Here are the electron affinity and band gap for 10 films with (100) faces. All values were calculated with r2SCAN+D3(BJ)-ATM, using the unnamed code.

```json
[
  {"crystal": "AlGa2As3(100)", "crystal structure": "Imm2", "film": "10.0 Å", "electron affinity (eV)": 4.23, "band gap (eV)": 1.085},
  {"crystal": "Ag3AsS4(100)", "crystal structure": "Pmn2_1", "film": "3.9 Å", "electron affinity (eV)": 3.90, "band gap (eV)": 1.723},
  {"crystal": "Mg2ZnCd2S5(100)", "crystal structure": "Imm2", "film": "8.0 Å", "electron affinity (eV)": 3.62, "band gap (eV)": 2.733},
  {"crystal": "BiVO4(100)", "crystal structure": "I4_1/amd", "film": "11.0 Å", "electron affinity (eV)": 4.88, "band gap (eV)": 2.754},
  {"crystal": "MgH2(100)", "crystal structure": "rutile", "film": "15.6 Å", "electron affinity (eV)": 2.48, "band gap (eV)": 3.901},
  {"crystal": "BaZrO3(100)", "crystal structure": "I4/mcm", "film": "6.0 Å", "electron affinity (eV)": 0.87, "band gap (eV)": 4.083},
  {"crystal": "SrHfO3(100)", "crystal structure": "Pnma", "film": "11.6 Å", "electron affinity (eV)": 1.83, "band gap (eV)": 4.242},
  {"crystal": "Li2MgZrO4(100)", "crystal structure": "I-4m2", "film": "8.4 Å", "electron affinity (eV)": 1.17, "band gap (eV)": 4.349},
  {"crystal": "Al2O3(100)", "crystal structure": "C2/m", "film": "17.4 Å", "electron affinity (eV)": 1.86, "band gap (eV)": 5.271},
  {"crystal": "SrCl2(100)", "crystal structure": "Pnnm", "film": "16.5 Å", "electron affinity (eV)": 2.01, "band gap (eV)": 5.733}
]
```

On the whole, the electron affinity tends to be smaller where the band gap is larger. This does not hold for SrCl2(100) and BaZrO3(100). Although SrCl2(100) has a larger band gap, 5.733 eV against 4.083 eV, its electron affinity of 2.01 eV is larger than the 0.87 eV of BaZrO3(100).

A further case is BiVO4(100) compared with Ag3AsS4(100). Their band gap values are 2.754 eV and 1.723 eV, so the larger band gap belongs to BiVO4(100), while their electron affinity values are 4.88 eV and 3.90 eV, which means the electron affinity of BiVO4(100) is larger. The electron affinity ranges from 0.87 eV for BaZrO3(100) to 4.88 eV for BiVO4(100).